Computed ionisation energy, electron affinity and minimum direct gap for films that contain tellurium

The 9 films that contain tellurium in the table below were treated with WC in Quantum ESPRESSO 7.5, and their calculated ionisation energy, electron affinity and minimum direct gap are listed. The crystal structures used in these calculations had previously been relaxed with PBE.

| crystal | crystal structure | film | ionisation energy (eV) | electron affinity (eV) | minimum direct gap (eV) |
|---|---|---|---|---|---|
| SnPbTeS(010) | Cm | 6.6 Å | 4.520 | 4.1 | 0.737 |
| Al2TeC(11-20) | – | 7 Å, Te at the surface | 4.724 | 3.9 | 0.862 |
| PtTe2(10-10) | CdI2 type | 3.5 Å | 4.855 | 4.4 | 1.135 |
| Al4TeSeC2(11-20) | – | 7 Å, Se at the surface | 4.974 | 4.1 | 0.923 |
| CdPbTeSe(11-20) | R3m | 8.7 Å | 5.140 | 3.5 | 1.797 |
| Bi2Sb2Te3Se3(010) | Cm | 8.4 Å | 5.219 | 4.1 | 1.135 |
| Cd2HgTe3(100) | I-4m2 | 4.7 Å | 5.324 | 3.8 | 1.480 |
| MgCd2Te3(11-20) | P3m1 | 9.3 Å | 5.529 | 3.9 | 1.663 |
| MgTe(10-10) | wurtzite | 12.0 Å | 5.851 | 3.5 | 2.351 |

At 2.351 eV, the minimum direct gap of MgTe(10-10) is the largest in the set. The smallest value, 0.737 eV, belongs to SnPbTeS(010). Broadly speaking, the minimum direct gap follows the ionisation energy: where one is higher, the other is usually larger. The comparison of Cd2HgTe3(100) with CdPbTeSe(11-20) runs counter to this trend. Although Cd2HgTe3(100) has the higher ionisation energy of the two (5.324 eV against 5.140 eV), its minimum direct gap is smaller (1.480 eV against 1.797 eV). Of the crystals in the table, 3 contain cadmium. Their mean minimum direct gap is 1.647 eV, whereas the remaining crystals average 1.191 eV.